**Net spin moments per atom for a set of crystals that contain copper**

For 11 crystals that contain copper, the net spin moments per atom were computed with LDA, using SIESTA. The results are given in the table. No calculation was needed for the mean atomic mass, since it follows from the formula.

| crystal | structure | net moment per atom (μB) | mean atomic mass (u) |
|---|---|---|---|
| MgCuO2 | P3m1 | 0.00 | 30 |
| MgCu6O7 | C2/m | 0.00 | 37 |
| Cr2CuAgO4 | C2/m | 0.75 | 42 |
| CoCuAgSn | F-43m | 0.00 | 87 |
| Co5CuAg2 | P3m1 | 0.96 | 72 |
| Co4NiCu2Ir | P2/m | 0.82 | 77 |
| AlCoCu | half-Heusler | 0.00 | 50 |
| Al2CoCuRu2 | Cmmm | 0.15 | 63 |
| LiCu2F4 | spinel | 0.14 | 30 |
| CuSn3O4 | P4mm | 0.00 | 60 |
| V4FeCuO12 | P-1 | 0.28 | 29 |

The net spin moment per atom and the mean atomic mass do not appear to be related in any clear way for these crystals. If we separate out the 3 crystals that contain silver, their mean net spin moment per atom comes to 0.57 μB, against 0.17 μB for the rest.